# Crystals of three elements compared by density and mean nearest-neighbour distance

The table lists the density and mean nearest-neighbour distance of 19 crystals of three elements, calculated with PET-OMat-S in UPET 0.3.1. Mean atomic mass comes from the formula, not from the calculations.

| crystal | structure | mean atomic mass (u) | density (g/cm³) | mean nearest-neighbour distance (Å) |
|---|---|---|---|---|
| ZrCuGe2 | P4/nmm | 75.01 | 7.443 | 2.6247 |
| AlCoCu2 | Immm | 53.25 | 7.418 | 2.4555 |
| LaSc2N3 | P-3m1 | 45.14 | 5.482 | 2.3587 |
| YAg3Si2 | P6/mmm | 78.11 | 6.816 | 2.7423 |
| V2MnSi | Heusler | 46.23 | 6.130 | 2.5338 |
| Zn2Al2O5 | P6_3/mmc | 29.41 | 4.629 | 1.9355 |
| Co2NiS4 | C2/m | 43.54 | 5.128 | 2.2449 |
| GaCuTe2 | I-42d | 97.12 | 5.717 | 2.6138 |
| TaPbS2 | P6_3/mmc | 113.07 | 8.427 | 2.6114 |
| MnCoGe | P6_3/mmc | 62.17 | 8.388 | 2.4245 |
| TaNO | C2/m | 70.32 | 8.504 | 1.9618 |
| Li2MgPb | Heusler | 61.35 | 5.213 | 2.9390 |
| NdAlO3 | cubic perovskite | 43.84 | 6.778 | 2.0428 |
| TaVTe8 | P422 | 125.27 | 7.079 | 2.8322 |
| Mg4SO3 | Pm-3m | 22.16 | 3.066 | 2.2896 |
| ZrSiSe4 | P-4m2 | 72.53 | 5.112 | 2.5645 |
| ZrNiP2 | P4/nmm | 52.97 | 6.053 | 2.4611 |
| Co2NiSi | Heusler | 51.16 | 7.956 | 2.4027 |
| Fe4Co3Pd | P4/mmm | 63.32 | 8.643 | 2.4671 |

At the extremes of mean nearest-neighbour distance stand Li2MgPb with 2.9390 Å and Zn2Al2O5 with 1.9355 Å. Broadly, mean nearest-neighbour distance and mean atomic mass rise together, so a larger mean nearest-neighbour distance usually means a higher mean atomic mass. The trend fails for V2MnSi against TaNO. With the larger mean nearest-neighbour distance (2.5338 Å against 1.9618 Å), V2MnSi has the lower mean atomic mass (46.23 u against 70.32 u).